Calculated minimum direct gap, mean nearest-neighbour distance and density: crystals that contain tungsten

The table below collects the minimum direct gap, mean nearest-neighbour distance and density for 9 crystals that contain tungsten, computed with r2SCAN+D3(BJ) in the unnamed plane-wave code. Keep in mind that the mean atomic mass is not an output of the calculations, because the formula fixes it.

| crystal | structure | minimum direct gap (eV) | mean nearest-neighbour distance (Å) | mean atomic mass (u) | density (g/cm³) |
|---|---|---|---|---|---|
| W3MoS8 | P-6m2 | 1.548 | 2.40 | 75.33 | 7.0 |
| WSeS | C2/m | 1.655 | 2.44 | 98.29 | 8.4 |
| WMoTe2S2 | Cm | 1.088 | 2.50 | 99.85 | 7.5 |
| WTeSe | P6_3mc | 1.400 | 2.60 | 130.14 | 9.5 |
| WSnS4 | P-6m2 | 1.303 | 2.49 | 71.80 | 5.9 |
| W2Te3Se | P-3m1 | 0.543 | 2.66 | 138.24 | 9.5 |
| WSe2 | P6_3mc | 1.650 | 2.53 | 113.93 | 9.1 |
| WSeS | P6_3mc | 1.772 | 2.45 | 98.29 | 8.5 |
| GaCuW2O8 | P2 | 0.708 | 1.88 | 52.41 | 8.2 |

As a rough rule in this table, a higher mean atomic mass goes along with a larger mean nearest-neighbour distance, with some exceptions. Not every pair fits. With 98.29 u, WSeS (C2/m) has a higher mean atomic mass than WSnS4 (71.80 u), and still its mean nearest-neighbour distance of 2.44 Å is smaller than that of WSnS4, 2.49 Å. Of all the crystals here, W2Te3Se gives the largest mean nearest-neighbour distance, 2.66 Å, and GaCuW2O8 the smallest mean nearest-neighbour distance, 1.88 Å.